Here you find 6 crystals of space group R3m that contain tellurium. For each of them, the density of states near the Fermi level and lattice parameter a were calculated with PBE+D3(BJ) in CP2K 2026.2, and the table shows the results.

\begin{tabular}{lrr}
\hline
crystal & DOS within 0.2 eV of the Fermi level (states/eV per atom) & a (Å) \\
\hline
GaInTeSe2 & 0.26 & 3.98 \\
AlGaTeSe2 & 0.25 & 3.76 \\
GaSbTe2Se & 0.19 & 4.06 \\
GaAsTeSe2 & 0.15 & 3.87 \\
GaAuTeS & 0.12 & 4.20 \\
BiTe3 & 0.65 & 4.25 \\
\hline
\end{tabular}

If you sort the crystals by lattice parameter a, the density of states near the Fermi level column shows no clear pattern. The largest lattice parameter a in the table belongs to BiTe3 and the smallest lattice parameter a to AlGaTeSe2.